Calculated elastic constant C13 and volume per atom for crystals that contain scandium

This memo covers 9 crystals that contain scandium. For each one the table gives elastic constant C13 and volume per atom, as calculated with SevenNet-0 in SevenNet 0.13.0.

| crystal | C13 (GPa) | volume per atom (Å³) |
|---|---|---|
| La3ScIn4 (I4mm) | 43.1 | 29.16 |
| ScGaAu2S4 (P-3m1) | 51.6 | 22.46 |
| ScTi6Sn6 (P6/mmm) | 66.5 | 20.89 |
| Sc2O3 (R-3) | 68.8 | 12.58 |
| Sc2Al2GeC2 (R3m) | 70.3 | 16.29 |
| Sc2PdPtBi2 (R3m) | 79.0 | 23.20 |
| ScAlCd4O7 (P6_3/mmc) | 96.1 | 14.38 |
| ScGa2InO6 (P3m1) | 100.3 | 11.96 |
| LuYSc2O6 (P-6m2) | 104.6 | 13.56 |

Sorting by elastic constant C13 mostly sorts by volume per atom in reverse: crystals with a higher elastic constant C13 generally show a smaller volume per atom. The trend breaks for Sc2PdPtBi2 and ScTi6Sn6. With 79.0 GPa against 66.5 GPa, the elastic constant C13 of Sc2PdPtBi2 is higher, while its volume per atom of 23.20 Å³ is larger than the 20.89 Å³ of ScTi6Sn6.